### Table of formation energy and density for crystals of space group Fm-3m

The following values of formation energy and density were obtained from PET-MAD-S 1.6 calculations in UPET for 11 crystals of space group Fm-3m. The column of mean atomic mass requires no calculation, as it is determined by the formula.

| crystal | formation energy (eV/atom) | mean atomic mass (u) | density (g/cm³) |
|---|---|---|---|
| Rb2InAgCl6 | −1.65 | 60.63 | 3.6 |
| Rb2InAgBr6 | −1.44 | 87.30 | 4.4 |
| Cs2TiCl6 | −2.17 | 58.49 | 3.2 |
| LaB12 | −0.21 | 20.66 | 4.1 |
| Li3Bi | −0.64 | 57.45 | 5.1 |
| AlPt7 | −0.35 | 174.07 | 19.2 |
| K3Bi | −0.52 | 81.57 | 3.4 |
| Cs2PtCl6 | −1.54 | 74.84 | 4.1 |
| Na2ScAgF6 | −2.98 | 31.28 | 3.2 |
| Na3Bi | −0.49 | 69.49 | 4.2 |
| Na2TiCl6 | −1.88 | 34.06 | 2.3 |

Among these crystals, the formation energy of LaB12 is the highest, at −0.21 eV/atom. That of Na2ScAgF6 is the lowest, at −2.98 eV/atom. In most cases, the crystals with a higher density are also those with a higher formation energy.

The tendency does not hold for every pair. For Li3Bi, the density is higher than for LaB12 (5.1 g/cm³ and 4.1 g/cm³), but the formation energy is lower (−0.64 eV/atom and −0.21 eV/atom). The series Li3Bi −0.64 eV/atom, Na3Bi −0.49 eV/atom, K3Bi −0.52 eV/atom exchanges one element for the next member of its group, but the formation energy does not change monotonically along it.